Films with (111) faces that contain rhodium: work function, mean nearest-neighbour distance and density of states near the Fermi level

We calculated the work function, mean nearest-neighbour distance and density of states near the Fermi level of 11 films with (111) faces that contain rhodium with PBEsol, using VASP 6.6.1. The results are collected in the table.

| crystal | crystal structure | film | work function (eV) | mean nearest-neighbour distance (Å) | DOS within 0.2 eV of the Fermi level (states/eV per atom) |
|---|---|---|---|---|---|
| Ni2Rh3(111) | – | 11 Å, Ni at the surface | 4.933 | 2.5493 | 1.802 |
| Rh(111) | – | 11 Å, Rh at the surface | 5.311 | 2.6443 | 1.528 |
| Pd2Rh3(111) | – | 11 Å, Pd at the surface | 5.155 | 2.6514 | 1.336 |
| Rh2Ir3(111) | – | 11 Å, Rh at the surface | 5.270 | 2.6681 | 1.332 |
| Rh3Ir2(111) | – | 11 Å, Ir at the surface | 5.643 | 2.6565 | 1.315 |
| Pt2Rh3(111) | – | 11 Å, Pt at the surface | 5.657 | 2.6509 | 1.229 |
| Au2Rh3(111) | – | 11 Å, Au at the surface | 5.294 | 2.6503 | 1.137 |
| Cu2Rh3(111) | – | 11 Å, Cu at the surface | 4.822 | 2.5984 | 1.129 |
| Ti2Al3Rh3(111) | – | 9 Å, Rh at the surface | 4.387 | 2.5548 | 0.782 |
| Rh2P(111) | antifluorite | 19.0 Å | 4.739 | 2.3652 | 0.341 |
| Al3Rh(111) | Cu3Au type | 11.1 Å | 4.388 | 2.6251 | 0.322 |

On the whole, the work function tended to be larger where the mean nearest-neighbour distance was larger. An exception to this was found in Pd2Rh3(111) compared with Rh(111): 2.6514 Å against 2.6443 Å for the mean nearest-neighbour distance, which is larger for Pd2Rh3(111), but 5.155 eV against 5.311 eV for the work function, which is smaller for Pd2Rh3(111). At the top of the range for mean nearest-neighbour distance was Rh2Ir3(111) with 2.6681 Å. At the bottom was Rh2P(111) with 2.3652 Å.